## Table of change in volume per atom, distance to the site's neighbours and maximum gap near the Fermi level: point defects in crystals that contain gallium

I computed the change in volume per atom, distance to the site's neighbours and maximum gap near the Fermi level for 19 point defects in crystals that contain gallium with PBEsol, using VASP, and collect the results in the following table.

| crystal | crystal structure | defect | change in volume (%) | mean distance to neighbours (Å) | max. gap near the Fermi level (eV) |
|---|---|---|---|---|---|
| Sc3GaN4 | Pmmm | 25% O | -1.09 | 2.2302 | 0.8 |
| Al3Ga2InN6 | P3m1 | S-doped, cell of 36 atoms | 4.44 | 2.2905 | 0.7 |
| Al4Ga2Sb3As3 | Cm | 16.7% Se | -1.28 | 2.5729 | 0.4 |
| Ga3As2P | Cm | 16.7% Cd | 3.08 | 2.5544 | 0.3 |
| GaInO3 | R32 | Sn-doped, cell of 40 atoms | 0.92 | 2.1117 | 1.4 |
| GaAlP2 | P3m1 | 4.17% Se | 0.80 | 2.5141 | 1.0 |
| Al3GaO6 | R3 | In-doped, cell of 40 atoms | 1.92 | 2.1332 | 4.4 |
| Al4GaInAs6 | C222 | S-doped, cell of 24 atoms | -0.49 | 2.4617 | 0.8 |
| AlGa3O6 | R3 | 8.33% Sn | 3.23 | 2.1095 | 2.8 |
| GaIn3O6 | R3 | Pb-doped, cell of 40 atoms | 1.33 | 2.3047 | 0.7 |
| Ga2AsP | R3m | S-doped, cell of 32 atoms | 0.35 | 2.4529 | 0.6 |
| GaP | wurtzite | 12.5% Zn | -0.62 | 2.3295 | 1.2 |
| GaAlN2 | P3m1 | C-doped, cell of 32 atoms | 0.79 | 1.9531 | 2.2 |
| ZnAlGaS4 | I-4 | Bi-doped, cell of 35 atoms | 4.61 | 2.7374 | 1.8 |
| Ga6AsP5 | Pm | 8.33% Ge | 0.56 | 2.3942 | 0.5 |
| GaInN2 | Cm | 16.7% Cd | 2.78 | 2.2039 | 0.2 |
| GaInAs2 | P-4m2 | Ti-doped, cell of 32 atoms | 0.38 | 2.5000 | 0.3 |
| Be2GaCuSe4 | I-42m | Mg-doped, cell of 32 atoms | 2.74 | 2.5170 | 1.3 |
| Al3GaP4 | Cc | 6.25% C | -3.10 | 2.0238 | 1.3 |

The change in volume per atom ranges from -3.10 % for Al3GaP4 with 6.25% C up to 4.61 % for Bi-doped ZnAlGaS4. No clear tendency links the maximum gap near the Fermi level to the change in volume per atom among these crystals.